### Crystals of two elements compared by mean nearest-neighbour distance, elastic constant C44 and elastic constant C11

For this exercise we calculated the mean nearest-neighbour distance, elastic constant C44 and elastic constant C11 of 13 crystals of two elements with PBE, using the unnamed code, and collected the results in the table.

```
crystal           mean nearest-neighbour distance (Å)  C44 (GPa)  C11 (GPa)
NbAu7 (Im-3m)                                    2.86      12.96     136.36
Sc2O3 (R-3c)                                     2.07      83.52     307.82
FeRu (CsCl type)                                 2.56     152.34     278.23
TaSi2 (P6_422)                                   2.58     135.89     357.12
CaB6 (Pm-3m)                                     1.87      40.76     429.41
Al2Co (I4/mmm)                                   2.51     138.81     170.55
RuO2 (rutile)                                    1.96     112.77     294.11
YP (rock salt)                                   2.84      46.05     199.92
SnSe (rock salt)                                 3.03      17.78     122.44
RuGe (P2_13)                                     2.47     110.02     232.84
WO3 (P4/nmm)                                     1.83      54.64     326.23
CaAg (CsCl type)                                 3.22      14.63      59.95
Si2Sn (P3m1)                                     2.49      38.11     121.91
```

In most cases, the crystal with the higher elastic constant C11 has the smaller mean nearest-neighbour distance. The tendency does not hold for TaSi2 and RuGe. The elastic constant C11 of TaSi2 is higher, 357.12 GPa against 232.84 GPa, but its mean nearest-neighbour distance, 2.58 Å, is larger than that of RuGe, 2.47 Å.

One more exception: the elastic constant C11 is higher for YP (199.92 GPa) than for Si2Sn (121.91 GPa), but the mean nearest-neighbour distance of YP, 2.84 Å, is larger than the 2.49 Å found for Si2Sn. The elastic constant C11 ranges from 59.95 GPa for CaAg to 429.41 GPa for CaB6.